**Crystals that contain lead: volume per atom, effective hole mass and formation energy**

For 18 crystals that contain lead we computed the volume per atom, effective hole mass and formation energy at the PBE+D3 level in CP2K. The results are given in the following table.

\begin{tabular}{lrrr}
\hline
crystal & volume per atom (Å³) & hole mass (mₑ) & formation energy (eV/atom) \\
\hline
Cs2BaPbBr6 (P4/mmm) & 45.946 & 0.30 & -1.9236 \\
HgPbTe2 (R3m) & 38.516 & 0.36 & -0.1019 \\
Zn5PbS6 (P3m1) & 21.519 & 0.56 & -0.8009 \\
CsPbI3 (cubic perovskite) & 51.241 & 0.09 & -1.3523 \\
Cs2BaPbCl6 (P4/mmm) & 40.399 & 0.35 & -2.0817 \\
BaSn2PbO6 (I-42m) & 14.539 & 1.56 & -1.7237 \\
Li4PbSe2I2 (P4/mmm) & 27.385 & 0.82 & -1.1027 \\
SnPbBr6 (R3) & 34.706 & 1.56 & -0.9582 \\
HgPbSe2 (R3m) & 32.316 & 0.47 & -0.1948 \\
Cs2Pb2IBr2Cl3 (Fmmm) & 41.076 & 0.16 & -1.6108 \\
Cs2BaPbI6 (P4/mmm) & 55.347 & 0.24 & -1.6537 \\
PbO (Pbcm) & 20.346 & 2.41 & -1.1002 \\
PbGeO3 (R32) & 13.601 & 0.74 & -1.1752 \\
HgPbS2 (R3m) & 24.005 & 0.48 & -0.3149 \\
ZnPbTe2 (P3m1) & 36.676 & 0.34 & -0.3718 \\
CdPbTe2 (P3m1) & 40.538 & 0.39 & -0.3768 \\
SnPbCl6 (R3) & 30.132 & 2.29 & -1.1039 \\
Ag2PbAsI (P3m1) & 27.921 & 0.27 & -0.1587 \\
\hline
\end{tabular}

For the effective hole mass, the range runs from 0.09 mₑ for CsPbI3 up to 2.41 mₑ for PbO. As a rule of thumb for this table, the larger the effective hole mass, the smaller the volume per atom, although the trend is not strict. For CdPbTe2 against Ag2PbAsI it works the other way: the larger effective hole mass belongs to CdPbTe2 (0.39 mₑ against 0.27 mₑ), but the volume per atom of CdPbTe2 is larger (40.538 Å³ against 27.921 Å³). The series Cs2BaPbCl6 0.35 mₑ, Cs2BaPbBr6 0.30 mₑ, Cs2BaPbI6 0.24 mₑ differs in one element only, taken further down the same group each time. The effective hole mass goes down at each step. The 3 crystals that contain tin have a mean effective hole mass of 1.80 mₑ, compared with 0.53 mₑ for the others. These results do not tell us which of the crystals can be made. Some of them exist only on paper.